A table of films with (11-20) faces with their ionisation energy and minimum direct gap

The table lists 9 films with (11-20) faces with their ionisation energy and minimum direct gap, calculated with MS2 in VASP. Before these calculations, the crystal structures had been relaxed with PBE.

\begin{tabular}{lrrrr}
\hline
crystal & crystal structure & film & ionisation energy (eV) & minimum direct gap (eV) \\
\hline
InN(11-20) & wurtzite & 7.1 Å & 5.4 & 0.69 \\
NaAuTe(11-20) & P6\_3/mmc & 4.7 Å & 3.8 & 0.70 \\
GeSnTeSe(11-20) & R3m & 8.5 Å & 4.9 & 0.88 \\
CaCd2As2(11-20) & P-3m1 & 4.5 Å & 4.8 & 1.19 \\
AlGa2As3(11-20) & P3m1 & 8.1 Å & 5.3 & 1.64 \\
Cd2TeSe(11-20) & P3m1 & 9.1 Å & 5.7 & 1.72 \\
Cd5Se2S3(11-20) & R3m & 8.5 Å & 6.1 & 1.81 \\
Al5As4P(11-20) & R3m & 4.0 Å & 6.0 & 2.43 \\
Na2BrCl(11-20) & R-3m & 10.4 Å & 6.3 & 4.41 \\
\hline
\end{tabular}

A larger minimum direct gap tends to go with a higher ionisation energy in this table. The tendency does not hold for CaCd2As2(11-20) and InN(11-20). Although CaCd2As2(11-20) has the larger minimum direct gap, 1.19 eV compared with 0.69 eV, its ionisation energy of 4.8 eV is lower than the 5.4 eV of InN(11-20). Of the crystals listed, 3 contain tellurium. Their mean ionisation energy is 4.8 eV, compared with 5.7 eV for the others.